# Results for crystals of space group P4/mmm: elastic constant C13, elastic constant C12, Debye temperature and Poisson's ratio

UPET 0.3.1 was used with PET-OMat-S to calculate the elastic constant C13, elastic constant C12, Debye temperature and Poisson's ratio of 20 crystals of space group P4/mmm. The table gives the results.

```
crystal    C13 (GPa)  C12 (GPa)  elastic Debye temperature (K)  Poisson's ratio
K3Bi2SbO9          9         20                         463.83           0.1639
MnFeNi5Pd        103         99                         444.98           0.2396
Sr2TaFeO6         82         81                         528.55           0.2487
TaNbRh6          180        180                         454.30           0.2580
TiAl5AgMo         83        101                         472.21           0.2684
MnCoNiPt         127        138                         387.90           0.2700
Fe5Pd4Pt         119         35                         370.24           0.2776
CsYHf2O6          82         92                         445.33           0.2783
TaWC2            176        287                         502.09           0.2894
MnPt             125         54                         298.10           0.2938
Lu2Ga8Cu          53         36                         256.02           0.2997
FePdPt2          150        157                         298.08           0.3208
Mn4Co3Pt         183        149                         408.40           0.3286
CrCuTe2           32         59                         218.45           0.3352
Hg4Te2SeS         37         36                         157.60           0.3399
TiCu2W           134        147                         325.97           0.3435
CsHg4As3          16         20                         101.16           0.3517
CdSnO2            85         89                         302.50           0.3526
BaPd2Bi2          43         22                         144.41           0.3535
Ta2NbRu3         188        146                         311.16           0.3552
```

- For Ta2NbRu3, the Poisson's ratio is 0.3552. No other crystal here reaches that. At the other end stands K3Bi2SbO9, with 0.1639.
- In most pairs of crystals, the one with the higher Poisson's ratio has the lower Debye temperature.
- TaWC2 is an exception. Its Poisson's ratio is higher than that of MnFeNi5Pd, 0.2894 against 0.2396. Yet its Debye temperature is higher, 502.09 K against 444.98 K.